The following densities of states near the Fermi level of 14 crystals that contain oxygen were calculated with GPAW at the PBE+U level. Before these calculations, all structures had been relaxed with PBEsol. The mean atomic mass is not a calculated result but follows from the formula.

```
crystal           structure  DOS within 0.2 eV of the Fermi level (states/eV per atom)  mean atomic mass (u)
NbVO4                  Cmmm                                                       0.33                    35
WO2                  rutile                                                       0.25                    72
LaFePO               P4/nmm                                                       0.37                    60
Ga2NiSnO6             P-6m2                                                       0.13                    41
NbO2               P4_2/mnm                                                       0.50                    42
SrIrO3     cubic perovskite                                                       0.83                    66
HfWO4                  Cmmm                                                       0.70                    71
SrCuSO                 Cmcm                                                       0.18                    50
SrCuTeO                Cmcm                                                       0.50                    74
TiAlBi2O6                R3                                                       0.33                    59
KLaHfBiO6             F-43m                                                       0.22                    66
CoPtO2                 R-3m                                                       0.12                    72
MgCoO3     cubic perovskite                                                       0.64                    26
GaHgSn2O6                R3                                                       0.11                    60
```

No clear link between mean atomic mass and density of states near the Fermi level appears among these crystals. The density of states near the Fermi level ranges from 0.11 states/eV per atom for GaHgSn2O6 to 0.83 states/eV per atom for SrIrO3.